# Density and volume per atom of crystals that contain zirconium: calculated values

For 13 crystals that contain zirconium, the density and volume per atom were calculated with PBEsol, using VASP, and are listed below.

\begin{tabular}{lrrr}
\hline
crystal & structure & density (g/cm³) & volume per atom (Å³) \\
\hline
ZrZn4Bi2As2 & P4/mmm & 7.6 & 22.5 \\
ZrTiNi2Sn2 & P-4m2 & 7.7 & 17.8 \\
ZrP2 & Pnma & 5.2 & 16.2 \\
Sr2ZrHfO6 & P4mm & 6.4 & 14.0 \\
ZrNi4Sn & F-43m & 9.2 & 13.3 \\
ZrAlFe4 & Pmma & 7.4 & 12.9 \\
ZrHfW2O8 & C222 & 8.5 & 12.5 \\
ZrHfCN & R3m & 10.2 & 12.0 \\
Zr2Hf2CN3 & I4/mmm & 10.4 & 11.8 \\
YZr4O10 & I4/m & 6.1 & 11.2 \\
ZrTi2WC4 & I-4m2 & 8.2 & 10.6 \\
Zr3TiO8 & Pmmm & 6.0 & 10.4 \\
Zr2GeO6 & I4/mmm & 6.3 & 10.4 \\
\hline
\end{tabular}

Ordering the crystals by volume per atom gives no recognisable order in the density. The relation used is simple: density equals mean atomic mass over volume per atom. The factor 1.6605 converts u/Å³ to g/cm³. ZrTi2WC4 and Zr3TiO8 have nearly the same volume per atom (10.6 Å³ and 10.4 Å³) but clearly different densities (8.2 g/cm³ and 6.0 g/cm³).